**Table of work function and density of states near the Fermi level for films with (010) faces that contain palladium**

Calculated here with r2SCAN in the unnamed plane-wave code: work function and density of states near the Fermi level of 14 films with (010) faces that contain palladium, one row per crystal. The geometries used here come from an earlier relaxation with PBE.

\begin{tabular}{lrrrr}
\hline
crystal & crystal structure & film & work function (eV) & DOS within 0.2 eV of the Fermi level (states/eV per atom) \\
\hline
Ni2Pd2PtSi2Ge(010) & – & 12 Å, Pt at the surface & 4.9 & 0.49 \\
Fe6CoPd(010) & – & 8 Å, Pd at the surface & 4.9 & 0.72 \\
NiPdSiGe(010) & – & 12 Å, Ge at the surface & 4.9 & 0.52 \\
Ni3PdSi4(010) & P2\_1/m & 8.5 Å & 4.8 & 0.36 \\
PdPtSiGe(010) & P2\_1/m & 7.2 Å & 4.7 & 0.34 \\
NiPdSi2(010) & P2\_1/m & 3.4 Å & 4.7 & 0.47 \\
Ga3Pd7(010) & C2/m & 6.2 Å & 4.6 & 0.35 \\
MnZnPd4(010) & P2\_1/m & 6.2 Å & 4.6 & 0.34 \\
In3Ag2Au3Pd4(010) & Imm2 & 18.9 Å & 4.4 & 0.36 \\
PdBi2(010) & C2/m & 8.7 Å & 4.3 & 0.50 \\
AuPdSn8(010) & C222 & 17.7 Å & 4.1 & 0.42 \\
VNi2Pd2Si2Ge(010) & – & 12 Å, V at the surface & 3.9 & 0.47 \\
Mg2PdPt(010) & C2/m & 6.0 Å & 3.9 & 0.38 \\
BaPd2BiSb(010) & Pmm2 & 7.3 Å & 3.7 & 0.74 \\
\hline
\end{tabular}

Plotted against each other, density of states near the Fermi level and work function scatter without a clear trend in this set.